Calculated density of states near the Fermi level, change in volume per atom and distance to the site's neighbours for 7 silver-doped crystals (r2SCAN, the unnamed code).

```
crystal  crystal structure                      defect  DOS within 0.4 eV of the Fermi level (states/eV per atom)  change in volume (%)  mean distance to neighbours (Å)
NbN              NiAs type  Ag-doped, cell of 36 atoms                                                      0.242                  0.82                            2.357
ZrN              rock salt  Ag-doped, cell of 54 atoms                                                      0.286                  0.43                            2.425
BaPtSi3               I4mm  Ag-doped, cell of 25 atoms                                                      0.308                  1.48                            2.647
FeCo             CsCl type  Ag-doped, cell of 32 atoms                                                      0.318                  1.01                            2.560
MoN                 P6_3mc  Ag-doped, cell of 32 atoms                                                      0.389                  1.63                            2.320
CuPt                  R-3m  Ag-doped, cell of 32 atoms                                                      0.460                  0.38                            2.703
Pt5Rh3              I4/mmm  Ag-doped, cell of 32 atoms                                                      1.498                  0.30                            2.767
```

There is a general tendency here for a larger change in volume per atom to go with a smaller distance to the site's neighbours. Against the trend, Ag-doped BaPtSi3 has a distance to the site's neighbours of 2.647 Å, larger than the 2.357 Å of Ag-doped NbN, even though its change in volume per atom of 1.48 % is larger than the 0.82 % of Ag-doped NbN. Ag-doped MoN has the largest change in volume per atom, at 1.63 %. Ag-doped Pt5Rh3 has the smallest, at 0.30 %.